**Results for mercury-doped crystals: maximum gap near the Fermi level, maximum atomic spin moment and substitution energy**

The table below lists the maximum gap near the Fermi level, maximum atomic spin moment and substitution energy of 6 mercury-doped crystals, calculated with PBEsol in GPAW 26.7.0.

| crystal | crystal structure | defect | max. gap near the Fermi level (eV) | max. spin moment of an atom (μB) | substitution energy (eV) |
|---|---|---|---|---|---|
| AlGaCl6 | – | Hg-doped, sheet, cell of 32 atoms | 3.3 | 0.12 | 3.435 |
| NaBr | rock salt | Hg-doped, cell of 32 atoms | 1.9 | 0.30 | 3.287 |
| NaI | I4/mmm | Hg-doped, −1.2% biaxial strain in the (001) plane, cell of 32 atoms | 1.8 | 0.27 | 2.858 |
| Ga2TeS2 | I4_1md | Hg-doped, cell of 30 atoms | 1.8 | 0.16 | 1.845 |
| Ag2BrCl | R-3m | Hg-doped, cell of 28 atoms | 0.8 | 0.23 | 0.431 |
| AlInCdO4 | R3m | Hg-doped, +1.5% biaxial strain in the (0001) plane, cell of 28 atoms | 0.6 | 0.15 | 4.356 |

The maximum gap near the Fermi level ranges from 0.6 eV for Hg-doped AlInCdO4 to 3.3 eV for Hg-doped AlGaCl6. The values in the table reveal no clear connection between maximum gap near the Fermi level and substitution energy.

All defects are treated as neutral, with energies given for atoms exchanged with the pure elements.